## The minimum direct gaps of crystals of space group C2/c

The table lists the minimum direct gaps of 7 crystals of space group C2/c, calculated with PBE in Quantum ESPRESSO 7.5. The structures used here come from an earlier relaxation with PBEsol. The mean atomic mass is not a result of the calculations. It follows directly from the chemical formula.

```
crystal    mean atomic mass (u)  minimum direct gap (eV)
MgSiO3                     20.1                      4.9
Ca2VN3                     28.9                      1.9
ScAuO3                     58.0                      1.1
MgTiO3                     24.0                      3.6
Ta2O5                      63.1                      3.4
Sr2ScTaO6                  49.7                      3.5
Hg2P3Cl                    88.3                      1.7
```

- No crystal in the table has a minimum direct gap above that of MgSiO3, which is 4.9 eV, and none has one below that of ScAuO3, which is 1.1 eV.
- The minimum direct gap mostly runs against the mean atomic mass: crystals with a higher mean atomic mass generally show a smaller minimum direct gap.
- An exception can be seen in Ta2O5 and Ca2VN3. With a mean atomic mass of 63.1 u against 28.9 u, Ta2O5 has the higher mean atomic mass, and still its minimum direct gap is larger: 3.4 eV against 1.9 eV for Ca2VN3.